## Calculated minimum optical phonon frequency and band gap of crystals of space group R-3m that contain iodine

For 7 crystals of space group R-3m that contain iodine, the minimum optical phonon frequency and band gap were calculated with CP2K at the LDA level. The results are given in the table. Unlike the other quantities, the mean atomic mass follows from the composition alone and was not obtained from the calculations.

```
crystal  min. optical phonon at Γ (cm⁻¹)  band gap (eV)  mean atomic mass (u)
Ca2SbI                             57.40          0.972                    82
ZnPbI4                             15.57          1.212                   130
HgPbI4                             15.16          1.097                   153
CdPbI4                             16.09          1.706                   138
GeBi2I2                           -40.45          0.000                   149
MnPbI4                             17.64          1.196                   128
NiI2                               78.30          0.000                   104
```

The extremes of the minimum optical phonon frequency are given by NiI2 with 78.30 cm⁻¹ at the upper end and by GeBi2I2 with -40.45 cm⁻¹ at the lower end. Crystals with a higher minimum optical phonon frequency tend to have a lower mean atomic mass. A departure from this tendency is seen for HgPbI4 and GeBi2I2. Although the minimum optical phonon frequency of HgPbI4 (15.16 cm⁻¹) is higher than that of GeBi2I2 (-40.45 cm⁻¹), its mean atomic mass is higher, at 153 u against 149 u. The series ZnPbI4 15.57 cm⁻¹, CdPbI4 16.09 cm⁻¹, HgPbI4 15.16 cm⁻¹, where one element is successively replaced by the one below it in the same group, shows no steady trend in the minimum optical phonon frequency. With LDA, band gaps are generally obtained smaller than the measured values. Any negative frequency in the table is to be read as an imaginary frequency. It is taken to show that the structure, in this form, is not stable.